Change in volume per atom and distance to the site's neighbours computed for a set of point defects in crystals that contain selenium

We calculated change in volume per atom and distance to the site's neighbours for 11 point defects in crystals that contain selenium. All values come from PBE calculations carried out in the unnamed code.

```
crystal	crystal structure	defect	change in volume (%)	mean distance to neighbours (Å)
SnPb2Se3	P-3m1	Au-doped, cell of 24 atoms	-2.986	2.921
Cd5Se4S	Imm2	25% Br	6.224	2.939
HgCdSe2	Pmn2_1	12.5% Al	-0.684	2.457
Cu2ZnSnSe4	I-42m	Te-doped, cell of 40 atoms	1.101	2.646
AlCuSeS	Cm	25% Cl, −2.25% biaxial strain in the (11-20) plane	5.777	2.889
Zn2SeS	P-4m2	Br-doped, cell of 32 atoms	3.574	2.728
ZnNiSe2	R-3m	Ga-doped, −1.6% biaxial strain in the (0001) plane, cell of 28 atoms	0.504	2.729
Pb3TeSeS	P3m1	In-doped, cell of 24 atoms	-0.968	3.028
MgSeO4	Cmcm	S-doped, cell of 36 atoms	-1.470	1.498
Cd5Te4Se	R3m	8.33% Sb	-0.267	2.792
GaInCdSe4	I-4	Pb-doped, cell of 35 atoms	2.856	2.825
```

In this table, distance to the site's neighbours and change in volume per atom show no clear relation to each other.